Values of defect formation energy and outward shift of the neighbours for 10 titanium vacancies. They were calculated in UPET with PET-MAD-S 1.6.

```
crystal,crystal structure,defect,defect formation energy (eV),mean outward shift of neighbours (Å)
CaTiB4C4,P4/m,"Ti vacancy, cell of 39 atoms",2.7,0.03
Ti3Zn3N,Fd-3m,"Ti vacancy, cell of 27 atoms",3.4,0.10
Ti2TaNbAl12,Pmmm,"Ti vacancy, cell of 31 atoms",3.1,-0.03
TiFe,CsCl type,"Ti vacancy, cell of 31 atoms",4.1,0.05
Ti2AlN,P6_3/mmc,"Ti vacancy, cell of 31 atoms",3.4,0.05
Ti2NbAl5,Pmm2,"Ti vacancy (next to 10 Al and 2 Ti), cell of 31 atoms",2.0,-0.03
Ti4NbIr2Re,R-3m,"Ti vacancy (14-fold site), cell of 31 atoms",0.8,-0.19
Ti3NbO8,Cmmm,"Ti vacancy (site 1 of 2), cell of 23 atoms",10.7,0.17
TiTaSi4,Amm2,"Ti vacancy, cell of 29 atoms",2.9,-0.10
ZrTi2Ga4,I4/mmm,"Ti vacancy, cell of 27 atoms",2.1,-0.08
```

There is a tendency here. Crystals with a higher defect formation energy usually have a larger outward shift of the neighbours. Compare the Ti vacancy in TiTaSi4 with the Ti vacancy in Ti2NbAl5. The Ti vacancy in TiTaSi4 has the higher defect formation energy (2.9 eV against 2.0 eV), but its outward shift of the neighbours is smaller (−0.10 Å against −0.03 Å). For outward shift of the neighbours, the top value is 0.17 Å, for the Ti vacancy in Ti3NbO8. The bottom value is −0.19 Å, for the Ti vacancy in Ti4NbIr2Re.